Computed interlayer binding energy, density of states near the Fermi level and layer spacing of selected sheets that contain tellurium

Calculations with PBE+D3(BJ) in VASP supplied the interlayer binding energy, density of states near the Fermi level and layer spacing shown below for 11 sheets that contain tellurium.

```
crystal                             form  binding energy of the two layers (J/m²)  DOS within 0.2 eV of the Fermi level (states/eV per atom)  layer spacing (Å)
SnTeSe              parallel, Te over Te                                   0.4032                                                        0.3               6.18
TiTeSe              parallel, Se over Te                                   0.3551                                                        0.4               6.92
HfTeS             turned 180°, Te over S                                   0.2817                                                        0.2               6.86
TiTe2      parallel, Te over a deeper Te                                   0.5950                                                        0.5               6.46
NbTeSe     turned 180°, Se over a hollow                                   0.6486                                                        1.0               6.37
VTe2             turned 180°, Te over Te                                   0.3689                                                        0.6               7.38
Ce2TeI2            turned 180°, I over I                                   0.1761                                                        2.6              11.67
HfTeSe              parallel, Te over Te                                   0.4410                                                        0.2               6.39
In2Te3              parallel, Te over Te                                   0.2404                                                        0.4              10.77
GaSbTeSe2        turned 180°, Se over Se                                   0.4410                                                        0.2               9.53
Pt2TeS            turned 180°, S over Te                                   0.6335                                                        0.5               6.71
```

Crystals with a larger layer spacing tend to have a lower interlayer binding energy, although the relation is not strict. One exception is Pt2TeS: its layer spacing of 6.71 Å is larger than the 6.18 Å of SnTeSe, but its interlayer binding energy, 0.6335 J/m², is higher than that of SnTeSe, 0.4032 J/m². GaSbTeSe2 and HfTeS also depart from the tendency: GaSbTeSe2 has the larger layer spacing (9.53 Å against 6.86 Å), yet its interlayer binding energy of 0.4410 J/m² is higher than the 0.2817 J/m² of HfTeS. In this table the largest layer spacing belongs to Ce2TeI2 (11.67 Å) and the smallest to SnTeSe (6.18 Å). NbTeSe and HfTeSe have almost the same layer spacing (6.37 Å and 6.39 Å), but their interlayer binding energies differ clearly: 0.6486 J/m² against 0.4410 J/m².